Each row is one of 9 films that contain selenium, and the columns give the electron affinity, ionisation energy and minimum direct gap. The numbers are calculated, using LAK as implemented in VASP 6.6.1. One thing to keep in mind is that the structures were relaxed with r2SCAN before these calculations were done.

| crystal | crystal structure | film | electron affinity (eV) | ionisation energy (eV) | minimum direct gap (eV) |
|---|---|---|---|---|---|
| PtSnSe(001) | P2_13 | 12.7 Å | 4.471 | 5.1 | 0.80 |
| CdHgSeS(11-20) | P3m1 | 8.5 Å | 4.359 | 6.0 | 1.68 |
| Ge6TeSe5(010) | Cm | 5.9 Å | 4.114 | 5.2 | 1.38 |
| MgCdSe2(11-20) | R-3m | 3.9 Å | 3.951 | 5.7 | 1.71 |
| Ga2SeS(100) | Pmn2_1 | 9.3 Å | 3.934 | 5.5 | 1.87 |
| Pb3TeSe2(001) | Immm | 19.8 Å | 3.849 | 4.6 | 0.73 |
| NaInSe2(11-20) | R-3m | 9.9 Å | 3.564 | 5.2 | 1.68 |
| ZnHgTeSe(11-20) | P3m1 | 4.3 Å | 3.555 | 5.8 | 2.25 |
| SnPbTeSe(100) | P4/nmm | 4.4 Å | 3.408 | 4.7 | 1.39 |

If you sort by minimum direct gap, the ionisation energy tends to climb along with it. It is a tendency, not a strict rule. One pair that breaks the pattern is Ga2SeS(100) and CdHgSeS(11-20). The minimum direct gap of Ga2SeS(100) is 1.87 eV and that of CdHgSeS(11-20) is 1.68 eV, yet the ionisation energy of Ga2SeS(100), 5.5 eV, is lower than the 6.0 eV of CdHgSeS(11-20). Of all the crystals here, CdHgSeS(11-20) has the highest ionisation energy, at 6.0 eV, and Pb3TeSe2(001) has the lowest, at 4.6 eV.